Crystals that contain aluminium: formation energy and c-axis product of resistivity and mean free path

For 12 crystals that contain aluminium, the formation energy and c-axis product of resistivity and mean free path were calculated with r2SCAN, using the unnamed code, and are collected in the table that follows.

<table>
<tr><th>crystal</th><th>structure</th><th>formation energy (eV/atom)</th><th>c-axis product of resistivity and mean free path (×10⁻¹⁶ Ω m²)</th></tr>
<tr><td>NbAlRh2</td><td>P4/mmm</td><td>-0.839</td><td>8.6</td></tr>
<tr><td>Al2CuPt3</td><td>P4/mmm</td><td>-0.821</td><td>25.9</td></tr>
<tr><td>TaAl2Ru3</td><td>P4/mmm</td><td>-0.746</td><td>13.1</td></tr>
<tr><td>TaAl3Rh2</td><td>P4mm</td><td>-0.730</td><td>23.5</td></tr>
<tr><td>TaAlRhRu</td><td>P4mm</td><td>-0.728</td><td>9.0</td></tr>
<tr><td>LaAlGa</td><td>P-6m2</td><td>-0.696</td><td>21.9</td></tr>
<tr><td>TiAl2Rh</td><td>P4/mmm</td><td>-0.687</td><td>13.8</td></tr>
<tr><td>Sc2AlC2</td><td>I4/mmm</td><td>-0.588</td><td>10.5</td></tr>
<tr><td>TaAlCoIr</td><td>P4mm</td><td>-0.581</td><td>9.6</td></tr>
<tr><td>AlNiRh</td><td>P3m1</td><td>-0.368</td><td>18.3</td></tr>
<tr><td>TaAl3Cu2</td><td>P4mm</td><td>-0.110</td><td>12.8</td></tr>
<tr><td>AlAg</td><td>R-3m</td><td>-0.018</td><td>12.5</td></tr>
</table>

In this table, the c-axis product of resistivity and mean free path and the formation energy show no clear relation to each other. The formation energy ranges from -0.839 eV/atom for NbAlRh2 to -0.018 eV/atom for AlAg.